# Computed Young's modulus, Debye temperature and density of states near the Fermi level of crystals of two elements

We calculated the Young's modulus, Debye temperature and density of states near the Fermi level of 16 crystals of two elements with PBEsol, using VASP, and the results are collected in the table.

| crystal | structure | Young's modulus (GPa) | elastic Debye temperature (K) | DOS within 0.2 eV of the Fermi level (states/eV per atom) |
|---|---|---|---|---|
| Pd3Rh | Cu3Au type | 211 | 348 | 1.8 |
| CoRh | WC type | 321 | 489 | 1.2 |
| Co7Pt | Fm-3m | 290 | 468 | 1.2 |
| VRu3 | Cu3Au type | 392 | 520 | 1.2 |
| VW | Fd-3m | 200 | 320 | 0.9 |
| ZnPd3 | Cmmm | 160 | 317 | 0.8 |
| TiAl2 | Cmcm | 163 | 563 | 0.7 |
| ZrCr2 | cubic Laves | 150 | 374 | 0.7 |
| NbPd2 | Immm | 234 | 380 | 0.6 |
| VSi2 | P6_422 | 369 | 813 | 0.6 |
| W2Mo | I4/mmm | 379 | 397 | 0.5 |
| LiMg | WC type | 25 | 331 | 0.5 |
| MgAl | P4/mmm | 84 | 477 | 0.4 |
| Cu2Ge | antifluorite | 58 | 227 | 0.4 |
| LaSb | rock salt | 79 | 225 | 0.2 |
| Be5Au | F-43m | 292 | 650 | 0.2 |

As a rule, though not a strict one, the crystals with a higher Young's modulus are also those with a higher Debye temperature. One exception is Pd3Rh compared with MgAl. Although the Young's modulus of Pd3Rh is higher, at 211 GPa against 84 GPa, its Debye temperature of 348 K is lower than the 477 K of MgAl.

We see the same kind of departure with W2Mo and TiAl2. Here the Young's modulus is higher for W2Mo (379 GPa) than for TiAl2 (163 GPa), and still the Debye temperature of W2Mo is lower, at 397 K as opposed to 563 K for TiAl2. The 3 crystals that contain vanadium have a mean Debye temperature of 551 K, the others one of 404 K.